### Mean nearest-neighbour distance, minimum direct gap and effective electron mass of crystals that contain bismuth: calculated values

Calculations with SCAN in VASP 6.6.1 gave the mean nearest-neighbour distance, minimum direct gap and effective electron mass of 11 crystals that contain bismuth, which the table reports. The mean atomic mass requires no calculation. It is fixed by the formula.

<table>
<tr><th>crystal</th><th>structure</th><th>mean nearest-neighbour distance (Å)</th><th>mean atomic mass (u)</th><th>minimum direct gap (eV)</th><th>electron mass (mₑ)</th></tr>
<tr><td>AlBiO3</td><td>I4/mcm</td><td>2.01</td><td>56.8</td><td>2.01</td><td>0.230</td></tr>
<tr><td>ScAlBi2O6</td><td>R3</td><td>2.01</td><td>58.6</td><td>3.31</td><td>0.548</td></tr>
<tr><td>TiPbBi2O6</td><td>Pmm2</td><td>2.07</td><td>76.9</td><td>1.77</td><td>0.567</td></tr>
<tr><td>Ta2PbBi2O9</td><td>I4/mmm</td><td>2.10</td><td>80.8</td><td>3.03</td><td>0.460</td></tr>
<tr><td>ZrPbBi2O6</td><td>Pmm2</td><td>2.14</td><td>81.2</td><td>1.29</td><td>0.576</td></tr>
<tr><td>La2AlBiO6</td><td>P-6m2</td><td>2.14</td><td>61.0</td><td>3.05</td><td>3.086</td></tr>
<tr><td>RbBiO2</td><td>R-3m</td><td>2.55</td><td>81.6</td><td>1.80</td><td>0.335</td></tr>
<tr><td>Rb2AgBiCl6</td><td>Fm-3m</td><td>2.88</td><td>70.0</td><td>3.01</td><td>0.378</td></tr>
<tr><td>Cs2AgBiCl6</td><td>Fm-3m</td><td>2.91</td><td>79.5</td><td>3.01</td><td>0.377</td></tr>
<tr><td>YbMg2BiSb</td><td>P3m1</td><td>2.95</td><td>110.5</td><td>1.15</td><td>0.253</td></tr>
<tr><td>RbBiS2</td><td>R-3m</td><td>2.97</td><td>89.6</td><td>1.92</td><td>0.250</td></tr>
</table>

Crystals with a larger mean nearest-neighbour distance tend to have a higher mean atomic mass. The tendency does not hold for Rb2AgBiCl6 compared with Ta2PbBi2O9. Although the mean nearest-neighbour distance of Rb2AgBiCl6 is larger, at 2.88 Å against 2.10 Å, its mean atomic mass of 70.0 u is lower than the 80.8 u of Ta2PbBi2O9. Likewise, La2AlBiO6 has a larger mean nearest-neighbour distance than TiPbBi2O6 (2.14 Å against 2.07 Å) and still shows a lower mean atomic mass (61.0 u against 76.9 u).